# Table of ionisation energy and band gap for single layers

The ionisation energy and band gap of 9 single layers are given below. These values come from calculations with LAK in VASP. Before these calculations, all structures had been relaxed with PBE.

| crystal | ionisation energy (eV) | band gap (eV) |
|---|---|---|
| YI3 | 6.930 | 3.65 |
| AlN | 5.524 | 3.21 |
| InS | 6.732 | 2.38 |
| InSe | 6.276 | 2.07 |
| InTe | 5.617 | 1.90 |
| Bi2S3 | 6.827 | 1.74 |
| Bi2Te3 | 5.571 | 1.36 |
| Bi2Sb2TeSe5 | 5.787 | 1.08 |
| ZrPb3S8 | 7.058 | 0.37 |

Look at the column for the ionisation energy. Its largest entry, 7.058 eV, is that of ZrPb3S8. Its smallest entry, 5.524 eV, is that of AlN. Sorting by the band gap does not put the ionisation energy in any clear order. The two quantities appear unrelated here. Split the table into two groups. The 3 crystals that contain sulfur have a mean ionisation energy of 6.872 eV. The others have a mean of 5.951 eV.